The table lists the shear modulus, density and minimum optical phonon frequency of 15 crystals that contain zinc, calculated with PET-MAD-S 1.6 in UPET 0.3.1.

| crystal | shear modulus (GPa) | density (g/cm³) | min. optical phonon at Γ (cm⁻¹) |
|---|---|---|---|
| ThZn2 (P6/mmm) | 34.8 | 9.327 | 98 |
| ZnO (P4_2/mnm) | 34.5 | 5.490 | 51 |
| Na2MgZnAs2 (P-4m2) | 28.0 | 3.728 | 105 |
| Zn4HgS5 (R3m) | 27.9 | 4.979 | 25 |
| Zn3TeSe2 (P3m1) | 27.3 | 5.407 | 30 |
| ZnCuSn (Fmmm) | 24.4 | 7.432 | 60 |
| ZnTe (wurtzite) | 24.1 | 5.618 | 46 |
| Zn2HgSeS2 (Imm2) | 22.8 | 5.800 | 26 |
| Zn2CdHg2S5 (Imm2) | 20.0 | 5.781 | 24 |
| ZnSiBi2 (R3m) | 19.7 | 6.851 | 36 |
| MgZnCd4S6 (P3m1) | 17.8 | 4.230 | 27 |
| Zn3Cd3Te5Se (P3m1) | 17.6 | 5.621 | 21 |
| Mg3Zn3Te5Se (P3m1) | 17.6 | 4.546 | 24 |
| ZnCdTe2 (Pmc2_1) | 15.9 | 5.669 | 30 |
| ZnAg2GeTe2Se2 (P1) | 15.2 | 5.767 | 27 |

The density of ThZn2, 9.327 g/cm³, is the highest density in the set. At the other end lies Na2MgZnAs2, with 3.728 g/cm³. The minimum optical phonon frequency shows no systematic dependence on the density among these crystals. The 3 crystals that contain magnesium have a mean density of 4.168 g/cm³, the others one of 6.145 g/cm³.